We calculate the density of states near the Fermi level and work function of 8 films that contain silicon with PBEsol, using GPAW 26.7.0, and collect the results in the table below. A relaxation with LDA precedes these calculations and fixes the structures.

| crystal | crystal structure | film | DOS within 0.2 eV of the Fermi level (states/eV per atom) | work function (eV) |
|---|---|---|---|---|
| TiSiGe(010) | Fdd2 | 6.4 Å | 0.969 | 4.029 |
| CoSi2(111) | fluorite | 9.2 Å | 0.687 | 5.192 |
| MoSiC2(11-20) | P6_3mc | 7.7 Å | 0.512 | 4.679 |
| TiVSi4(010) | Amm2 | 6.9 Å | 0.501 | 4.577 |
| NiSi(100) | Pnma | 10.1 Å | 0.421 | 4.866 |
| Pt4Si2GeSn(100) | – | 7 Å, Sn at the surface | 0.366 | 4.780 |
| ZrPtSi2(100) | Pmn2_1 | 8.1 Å | 0.358 | 4.208 |
| SiGe2C(11-20) | R3m | 8.8 Å | 0.301 | 4.534 |

The largest value of the density of states near the Fermi level belongs to TiSiGe(010) (0.969 states/eV per atom) and the smallest to SiGe2C(11-20) (0.301 states/eV per atom). Comparing the density of states near the Fermi level with the work function, we see no consistent pattern.